## Crystals of three elements: formation energy and Fermi velocity

Calculated values of the formation energy and Fermi velocity follow for 11 crystals of three elements. The method is PBE, and the program is SIESTA.

```
crystal               formation energy (eV/atom)  mean Fermi velocity (×10⁵ m/s)
Cu2PdSn (F-43m)                            -0.15                            10.3
AlCu2Mo (P4/mmm)                           -0.02                             6.3
Hf2SiC (R-3m)                              -0.76                             5.9
TaWC (R3m)                                 -0.27                             5.1
VMoN2 (P-3m1)                              -0.94                             4.8
MnNi2Ge (Heusler)                          -0.23                             4.2
Ti2SiGe (Pmmm)                             -0.48                             3.6
TiVSi (half-Heusler)                        0.39                             3.4
MgRuAs2 (R3m)                               0.12                             3.2
TaNbP2 (P3m1)                              -0.16                             2.3
AlAuO2 (P3m1)                              -1.32                             1.4
```

In the table, TiVSi has the highest formation energy, at 0.39 eV/atom, and AlAuO2 has the lowest formation energy, at -1.32 eV/atom. For these crystals, the formation energy gives no clear indication of the Fermi velocity.